Mean nearest-neighbour distance and surface energy in films with (100) faces

For 9 films with (100) faces, the mean nearest-neighbour distance and surface energy given below were calculated with LDA, using the unnamed code.

\begin{tabular}{lrrrr}
\hline
crystal & crystal structure & film & mean nearest-neighbour distance (Å) & surface energy (J/m²) \\
\hline
Si2Ge3C(100) & Imm2 & 9.1 Å & 2.037 & 1.26 \\
TaW(100) & Cmmm & 6.4 Å & 2.623 & 4.05 \\
Sc2SeS2(100) & I-4m2 & 5.7 Å & 2.410 & 0.65 \\
TiIrO4(100) & Cmmm & 12.7 Å & 1.901 & 1.70 \\
LaPd2As2(100) & I4/mmm & 10.6 Å & 2.582 & 1.29 \\
Hf4CN2(100) & I4/mmm & 8.9 Å & 2.183 & 1.96 \\
MnO2(100) & Pnma & 13.6 Å & 1.830 & 1.36 \\
Te(100) & Cmmm & 9.0 Å & 3.075 & 0.43 \\
CoGe(100) & C2/m & 16.9 Å & 2.326 & 2.17 \\
\hline
\end{tabular}

- The mean nearest-neighbour distance ranges from 1.830 Å for MnO2(100) to 3.075 Å for Te(100).
- No clear relation between the mean nearest-neighbour distance and the surface energy is apparent in the table.
- TaW(100) and LaPd2As2(100) differ little in mean nearest-neighbour distance, 2.623 Å compared with 2.582 Å, but considerably in surface energy, 4.05 J/m² compared with 1.29 J/m².